Results for point defects in crystals that contain nitrogen, distance to the site's neighbours and change in volume per atom

Calculated distance to the site's neighbours and change in volume per atom are given for 17 point defects in crystals that contain nitrogen. The calculations were done with PET-MAD-S 1.6 in UPET.

| crystal | crystal structure | defect | mean distance to neighbours (Å) | change in volume (%) |
|---|---|---|---|---|
| MoN | P6_3/mmc | 25% Sb | 2.70 | 16.33 |
| In3TlN4 | P3m1 | 25% Si | 2.68 | 12.87 |
| TiMoN | I4_1md | 25% Bi | 2.69 | 11.97 |
| Ti4CN3 | Pmmm | 16.7% Cl | 2.41 | 7.26 |
| Ca2N | R-3m | 25% C | 2.48 | 5.87 |
| WN | WC type | 12.5% F | 2.40 | 4.72 |
| HfTi4N5 | R-3m | 5% S | 2.38 | 2.62 |
| P3N5 | Imm2 | Si-doped, cell of 32 atoms | 1.79 | 1.48 |
| ZrN | rock salt | 6.25% B | 2.31 | 1.32 |
| Hf2Ti4C3N3 | C2 | B-doped, cell of 36 atoms | 2.23 | 0.90 |
| WMo3N4 | P-3m1 | O-doped, cell of 32 atoms | 2.27 | 0.53 |
| NbN | WC type | Au-doped, cell of 54 atoms | 2.39 | 0.38 |
| W3Mo5N8 | P3m1 | 12.5% O | 2.26 | 0.36 |
| TaN | WC type | 25% O | 2.24 | 0.28 |
| HfTaN2 | Amm2 | 8.33% Zr | 2.25 | 0.19 |
| TiMo3N4 | P-6m2 | O-doped, +1.5% biaxial strain in the (0001) plane, cell of 32 atoms | 2.28 | 0.14 |
| Nb2CN | R-3m | 7.14% Ti | 2.18 | -0.81 |

On the whole, the distance to the site's neighbours is larger in crystals whose change in volume per atom is larger. The trend is not without exceptions. One exception is Si-doped P3N5 compared with O-doped TiMo3N4: Si-doped P3N5 has the larger change in volume per atom of the two (1.48 % against 0.14 %), yet its distance to the site's neighbours is smaller (1.79 Å against 2.28 Å). At the top of the range in distance to the site's neighbours stands MoN with 25% Sb, with 2.70 Å. At the bottom stands Si-doped P3N5, with 1.79 Å.